11 point defects in crystals that contain silicon were calculated with LDA in CP2K. The table gives their maximum atomic spin moment and maximum gap near the Fermi level. Geometry relaxation was done separately, with PBEsol.

| crystal | crystal structure | defect | max. spin moment of an atom (μB) | max. gap near the Fermi level (eV) |
|---|---|---|---|---|
| SiO2 | P3_221 | 5.56% N | 0.9 | 5.3 |
| Y2Si2O7 | C2/m | 16.7% Al | 0.4 | 4.6 |
| Si3N4 | I-43d | 4.17% Al | 0.1 | 3.9 |
| Si3GeO8 | C2/m | N-doped, cell of 36 atoms | 0.8 | 3.0 |
| Si3Ge3N8 | P3 | N vacancy (site 3 of 8), cell of 27 atoms | 0.3 | 2.2 |
| SiGe5N8 | Pm | Ge vacancy (site 1 of 5), cell of 27 atoms | 1.0 | 1.8 |
| SnSiO4 | C222_1 | 6.25% Cl | 0.6 | 1.7 |
| Ge2SiN4 | Pm | 12.5% O | 0.6 | 1.6 |
| SiC | zinc blende | C vacancy, cell of 53 atoms | 0.0 | 1.5 |
| Zr3Si3N8 | R3 | N vacancy (next to 3 Si), cell of 27 atoms | 0.2 | 1.1 |
| Si2Ge3SnN8 | R3m | Ge vacancy, cell of 27 atoms | 0.7 | 0.8 |

No clear relation between maximum atomic spin moment and maximum gap near the Fermi level appears in this table. Of all entries, SiO2 with 5.56% N reaches the largest maximum gap near the Fermi level (5.3 eV), while the Ge vacancy in Si2Ge3SnN8 has the smallest (0.8 eV). For the remaining entries the mean maximum gap near the Fermi level is 1.8 eV, against 3.6 eV for the 4 that contain oxygen.